# Grüneisen parameter, linear thermal expansion coefficient at 300 K and Poisson's ratio in crystals of space group Cm, computed values

For 11 crystals of space group Cm, Grüneisen parameter, linear thermal expansion coefficient at 300 K and Poisson's ratio were computed using PET-OMAD-S in UPET, and the results are collected below.

```json
[
  {"crystal": "Mg6BiSb3", "Grüneisen parameter at 300 K": 1.95, "linear thermal expansion at 300 K (×10⁻⁶/K)": 22.92, "Poisson's ratio": 0.32},
  {"crystal": "Ba2Mg4SbAs3", "Grüneisen parameter at 300 K": 1.32, "linear thermal expansion at 300 K (×10⁻⁶/K)": 14.60, "Poisson's ratio": 0.22},
  {"crystal": "Ba2Mg4Sb3As", "Grüneisen parameter at 300 K": 1.26, "linear thermal expansion at 300 K (×10⁻⁶/K)": 14.09, "Poisson's ratio": 0.23},
  {"crystal": "ZnCdSe2", "Grüneisen parameter at 300 K": 0.69, "linear thermal expansion at 300 K (×10⁻⁶/K)": 6.56, "Poisson's ratio": 0.34},
  {"crystal": "MgZn3O4", "Grüneisen parameter at 300 K": 0.50, "linear thermal expansion at 300 K (×10⁻⁶/K)": 3.39, "Poisson's ratio": 0.37},
  {"crystal": "Cd2TeS", "Grüneisen parameter at 300 K": 0.49, "linear thermal expansion at 300 K (×10⁻⁶/K)": 4.61, "Poisson's ratio": 0.36},
  {"crystal": "MgZnO2", "Grüneisen parameter at 300 K": 0.48, "linear thermal expansion at 300 K (×10⁻⁶/K)": 3.40, "Poisson's ratio": 0.36},
  {"crystal": "ZnCd3Se4", "Grüneisen parameter at 300 K": 0.45, "linear thermal expansion at 300 K (×10⁻⁶/K)": 4.21, "Poisson's ratio": 0.36},
  {"crystal": "Cd2TeSe", "Grüneisen parameter at 300 K": 0.44, "linear thermal expansion at 300 K (×10⁻⁶/K)": 4.23, "Poisson's ratio": 0.36},
  {"crystal": "Zn3CdO4", "Grüneisen parameter at 300 K": 0.40, "linear thermal expansion at 300 K (×10⁻⁶/K)": 2.74, "Poisson's ratio": 0.39},
  {"crystal": "Mg4TeSe3", "Grüneisen parameter at 300 K": 0.29, "linear thermal expansion at 300 K (×10⁻⁶/K)": 3.10, "Poisson's ratio": 0.37}
]
```

- At 0.39, the Poisson's ratio of Zn3CdO4 is the highest in the set, while Ba2Mg4SbAs3 sits at the bottom with 0.22.
- A higher Poisson's ratio tends to come with a smaller linear thermal expansion coefficient at 300 K in this set.
- Not every pair fits. Mg6BiSb3 has 0.32 for the Poisson's ratio and Ba2Mg4SbAs3 has 0.22, but the linear thermal expansion coefficient at 300 K of Mg6BiSb3 (22.92 ×10⁻⁶/K) is larger than that of Ba2Mg4SbAs3 (14.60 ×10⁻⁶/K).
- Mean Poisson's ratio: 0.26 for the 3 crystals that contain antimony, 0.36 for all others.